Table of minimum direct gaps for crystals of space group C2/m

Calculations with PBE in GPAW gave the minimum direct gaps of the 14 crystals of space group C2/m listed here. Before these calculations, all structures had been relaxed using PBEsol. The column of mean atomic masses was obtained from the formulas, not from the calculations.

| crystal | mean atomic mass (u) | minimum direct gap (eV) |
|---|---|---|
| Sc2InN3 | 41 | 1.728 |
| Pb4TeSeS2 | 137 | 0.370 |
| MgGeO3 | 29 | 3.002 |
| Sr2CdTeO6 | 51 | 1.876 |
| Zr3SiO8 | 36 | 2.557 |
| RbCu3S2 | 57 | 0.548 |
| AlInCu2O4 | 42 | 1.234 |
| K2WO4 | 47 | 4.869 |
| TiZnO3 | 32 | 3.545 |
| Mg2ZnO3 | 27 | 3.082 |
| Sr2PtSO6 | 50 | 2.200 |
| Si5Sn | 43 | 0.375 |
| YSc2In3N6 | 51 | 0.431 |
| TiO2 | 27 | 3.022 |

Crystals with a larger minimum direct gap tended to have a lower mean atomic mass. Compared with MgGeO3, K2WO4 had a larger minimum direct gap, 4.869 eV against 3.002 eV, but a higher mean atomic mass, 47 u against 29 u, contrary to the tendency. Divided into the 9 crystals that contain oxygen and the remaining ones, the table gave mean values of minimum direct gap of 2.821 eV and 0.690 eV. No crystal in the table exceeded K2WO4 in minimum direct gap, which came to 4.869 eV, and none fell below Pb4TeSeS2, at 0.370 eV.